# Crystals of two elements: mean nearest-neighbour distances

For 10 crystals of two elements, mean nearest-neighbour distances were computed. The method was PBE+D3(BJ), and the program was ABINIT. The table shows the results. The mean atomic mass is not a calculated result. It follows from the formula.

```
crystal           mean nearest-neighbour distance (Å)  mean atomic mass (u)
NaC (Immm)                                      1.918                 17.50
SiO2 (rutile)                                   1.764                 20.03
SrCl2 (fluorite)                                3.011                 52.84
InS (C2/m)                                      2.553                 73.44
GaSe (P6_3/mmc)                                 2.460                 74.35
InSe (C2/m)                                     2.687                 96.90
CsBr (CsCl type)                                3.732                106.41
InTe (C2/m)                                     2.878                121.21
Sb2Te3 (R-3m)                                   3.036                125.26
PbI2 (R-3m)                                     3.238                153.67
```

Sorted by mean atomic mass, the crystals show a mostly rising mean nearest-neighbour distance. A crystal with a higher mean atomic mass usually has a larger mean nearest-neighbour distance. GaSe does not follow this. Its mean atomic mass is higher than that of SrCl2, 74.35 u against 52.84 u. Yet its mean nearest-neighbour distance is smaller: 2.460 Å against 3.011 Å. CsBr has the largest mean nearest-neighbour distance in the table, 3.732 Å. The smallest mean nearest-neighbour distance belongs to SiO2, with 1.764 Å.